## Crystals that contain oxygen: band gaps

Calculations with rev-vdW-DF2 in VASP supplied the band gaps for the 9 crystals that contain oxygen listed here. Relaxation of the crystal structures preceded these calculations and was carried out with r2SCAN. The mean atomic mass in the table is not a result of the calculations. It follows directly from the chemical formula.

```
crystal,mean atomic mass (u),band gap (eV)
SrWO4 (I4_1/a),56,4.44
LiAlO2 (P4_12_12),16,4.84
VO2 (rutile),28,0.00
HfGeO4 (Pmn2_1),53,2.20
WO3 (P4/ncc),58,1.18
SbO2 (C2/c),51,2.32
Ti3NbO8 (P2/m),30,0.00
ZrHfPb2O6 (Pmm2),78,2.21
BaTiSO2 (P4/mmm),50,0.58
```

HfGeO4 and ZrHfPb2O6 have nearly the same band gap, 2.20 eV and 2.21 eV, but clearly different mean atomic masses: 53 u and 78 u. Knowing the band gap of one of these crystals says little about its mean atomic mass.